The table lists the maximum gap near the Fermi level, maximum shift of a host atom and defect formation energy of 8 point defects in crystals that contain germanium, as calculated at the LDA level with the unnamed plane-wave code.

```
crystal       crystal structure                                               defect  max. gap near the Fermi level (eV)  max. shift of a host atom (Å)  defect formation energy (eV)
GeSnSeS3                   C2/m  S vacancy (next to 2 Ge and 1 Sn), cell of 23 atoms                                0.28                           0.74                         1.089
Tl4GeSnF12                P-3m1                    Cu interstitial, cell of 37 atoms                                1.99                           0.43                         3.306
Si5GeN8                     I-4  N vacancy (next to 1 Ge and 2 Si), cell of 27 atoms                                1.39                           0.35                         4.678
Ba3GeO5                  I4/mcm          Ba vacancy (10-fold site), cell of 35 atoms                                3.85                           0.29                         7.782
HfSi2GeSn2N8                 Pm            N vacancy (site 5 of 8), cell of 27 atoms                                0.53                           0.28                         2.081
SiGe2SnO8                  C2/m                  Sn-on-Ge antisite, cell of 36 atoms                                2.34                           0.14                         0.561
Si7Ge8Sn                  F-43m    Ge-on-Si antisite (site 1 of 2), cell of 32 atoms                                0.27                           0.04                        -0.017
Si2Ge                        Cm    Ge-on-Si antisite (site 2 of 8), cell of 24 atoms                                0.36                           0.03                        -0.032
```

The extremes of the defect formation energy are given by the Ba vacancy in Ba3GeO5 with 7.782 eV at the upper end and by the Ge-on-Si antisite in Si2Ge with -0.032 eV at the lower end. Crystals with a larger maximum shift of a host atom tend to have a higher defect formation energy as well.

A departure from this tendency is seen for the S vacancy in GeSnSeS3 and the Ba vacancy in Ba3GeO5. Although the maximum shift of a host atom of the S vacancy in GeSnSeS3 (0.74 Å) is larger than that of the Ba vacancy in Ba3GeO5 (0.29 Å), its defect formation energy is lower, at 1.089 eV against 7.782 eV. For the 5 entries that contain tin, the defect formation energy averages 1.404 eV. The remaining entries average 4.143 eV.

All defects are neutral. Their energies are given for atoms exchanged with the pure elements.